This data set lists the net spin moment per atom and density of 13 crystals of space group R-3m. All values were calculated with PBEsol in VASP.

| crystal | net moment per atom (μB) | density (g/cm³) |
|---|---|---|
| Ta7Fe6 | 0.506 | 14.5 |
| Co2Ni2Pt | 1.024 | 12.3 |
| TaNbCo4 | 0.104 | 11.6 |
| Co7Mo6 | 0.127 | 10.3 |
| CrAuO2 | 0.750 | 9.9 |
| Ga2Fe3Mo3 | 0.333 | 9.5 |
| ErTlTe2 | 0.678 | 8.0 |
| Fe2Ni2AsP | 0.181 | 7.6 |
| MnCdSe2 | 0.000 | 6.5 |
| Mn2PF | 1.773 | 5.0 |
| MgNi4O8 | 0.150 | 4.9 |
| BaMn4O8 | 0.769 | 4.7 |
| MgCr4O8 | 0.769 | 4.4 |

Sorting by density does not bring the values of net spin moment per atom into any recognisable order.